For 8 crystals of space group Amm2, the minimum optical phonon frequency, maximum zone-centre phonon frequency without LO shift, density and electronic permittivity given here were obtained from calculations with PBE, performed in VASP.

```
crystal    min. optical phonon at Γ (cm⁻¹)  max. phonon at Γ, no LO shift (cm⁻¹)  density (g/cm³)  electronic relative permittivity
KTaO3                                   22                                 517.6             6.80                               5.4
Mg2ZnCdO4                               54                                 574.5             4.31                               3.8
NaTaO3                                  26                                 580.0             6.62                               5.1
BaSn2PbO6                              -35                                 651.4             7.74                               5.5
BaCaZr2O6                              -89                                 739.4             5.11                               4.6
Li2TaNbO6                               74                                 861.2             4.43                               3.3
GeSiO3                                 -61                                 890.5             4.05                               4.6
SiPN3                                   70                                1105.2             3.05                               4.3
```

The highest density in the table belongs to BaSn2PbO6, with 7.74 g/cm³. The lowest density is that of SiPN3, with 3.05 g/cm³. The table shows a tendency for the electronic permittivity to increase along with the density, such that crystals with a higher density mostly have a higher electronic permittivity. A counterexample is provided by Li2TaNbO6 and GeSiO3. With a density of 4.43 g/cm³, Li2TaNbO6 exceeds the 4.05 g/cm³ of GeSiO3 in this respect, yet its electronic permittivity is lower: 3.3, as opposed to 4.6 for GeSiO3.

By convention, imaginary phonon frequencies are listed in the table as negative numbers. Their presence means that the crystal is unstable in the form considered.